**Table of lattice parameter b and lattice parameter a: crystals of space group Imm2 that contain nitrogen**

Listed here are the lattice parameter b and lattice parameter a of 9 crystals of space group Imm2 that contain nitrogen, as obtained from HSE06 calculations run in the unnamed code.

| crystal | b (Å) | a (Å) |
|---|---|---|
| Ti2NbMoN2 | 4.1845 | 4.257 |
| Ti2RuMoN2 | 4.2200 | 4.165 |
| ZrTiVN3 | 4.3281 | 3.027 |
| ZrTiMoN3 | 4.3743 | 3.038 |
| ZrTiNbN3 | 4.3853 | 3.099 |
| ZrHfTiN3 | 4.4464 | 3.145 |
| Sc3GaInN5 | 4.5078 | 3.166 |
| LaSc3InN5 | 4.5847 | 3.320 |
| YSc3InN5 | 4.6134 | 3.253 |

We see no clear connection between the lattice parameter a and the lattice parameter b of these crystals. If we separate the 3 crystals that contain molybdenum from the rest, their mean lattice parameter a is 3.820 Å, against 3.168 Å for the rest. No crystal in the table exceeds the lattice parameter a of Ti2NbMoN2, which is 4.257 Å, and none falls below that of ZrTiVN3, which is 3.027 Å.